**Worked example: the mean nearest-neighbour distance, density and maximum atomic spin moment of crystals of two elements**

For 9 crystals of two elements, the mean nearest-neighbour distance, density and maximum atomic spin moment were computed with RPBE. The program used was GPAW. The table summarises the results. The mean atomic mass is included for comparison. It is fixed by the formula and is not a computed result.

```
crystal	structure	mean nearest-neighbour distance (Å)	density (g/cm³)	mean atomic mass (u)	max. spin moment of an atom (μB)
Ru3Mo	Fm-3m	2.69	11.104	99.8	1.2
VPd3	Cu3Au type	2.78	10.120	92.6	1.4
Fe3Pt	Cu3Au type	2.67	11.133	90.7	2.8
Co2Cu	P4/mmm	2.41	7.037	60.5	1.8
Fe3Ge	Fm-3m	2.51	8.161	60.0	2.5
GaFe3	Fm-3m	2.53	7.864	59.3	2.5
FeCo	CsCl type	2.49	8.000	57.4	2.8
FeNi	CsCl type	2.50	7.918	57.3	2.9
Fe3Si	Fm-3m	2.45	7.149	48.9	2.6
```

- The maximum atomic spin moment ranges from 1.2 μB for Ru3Mo to 2.9 μB for FeNi.
- Broadly speaking, the maximum atomic spin moment decreases as the mean atomic mass increases in this set, so that a higher mean atomic mass generally means a smaller maximum atomic spin moment.
- The tendency does not hold for every pair. Compare Fe3Pt and GaFe3: Fe3Pt has the higher mean atomic mass (90.7 u against 59.3 u), while its maximum atomic spin moment is larger (2.8 μB against 2.5 μB).
- A similar mean atomic mass does not imply a similar maximum atomic spin moment, as Co2Cu (60.5 u, 1.8 μB) and Fe3Ge (60.0 u, 2.5 μB) show.
- Averaged over the 6 crystals that contain iron, the maximum atomic spin moment comes to 2.7 μB, compared with 1.5 μB for the others.